Here we compare 9 point defects in crystals that contain arsenic. For each one the table gives the distance to the site's neighbours and change in volume per atom. The values come from LDA calculations in CP2K 2026.2.

\begin{tabular}{lrrrr}
\hline
crystal & crystal structure & defect & mean distance to neighbours (Å) & change in volume (\%) \\
\hline
Ga3In2As5 & Cm & 16.7\% Ge & 2.4811 & -0.5 \\
Ga3As2P & Pmm2 & Si-doped, cell of 24 atoms & 2.3614 & -0.4 \\
In2AsP & P3m1 & Se-doped, cell of 36 atoms & 2.7226 & 1.3 \\
BAs & zinc blende & 12.5\% Te & 2.1980 & 4.1 \\
Al2InSbAs2 & P3m1 & 11.1\% Se & 2.6330 & -0.6 \\
ZnSnAs2 & I-42d & 25\% S & 2.4865 & -2.1 \\
Ge2As2Te5 & P-3m1 & In-doped, cell of 36 atoms & 2.9863 & 0.2 \\
AlBAs2 & Cm & Hg-doped, cell of 32 atoms & 2.5630 & 3.5 \\
In3AsPN & P3m1 & S-doped, cell of 24 atoms & 2.5745 & 0.3 \\
\hline
\end{tabular}

ZnSnAs2 with 25% S shows the smallest change in volume per atom, −2.1 %. BAs with 12.5% Te shows the largest, 4.1 %. We find no clear link between the distance to the site's neighbours and the change in volume per atom in these crystals. The distance to the site's neighbours of Hg-doped AlBAs2 is 2.5630 Å. The distance to the site's neighbours of S-doped In3AsPN is 2.5745 Å, nearly the same. Yet the change in volume per atom is 3.5 % for Hg-doped AlBAs2 and 0.3 % for S-doped In3AsPN.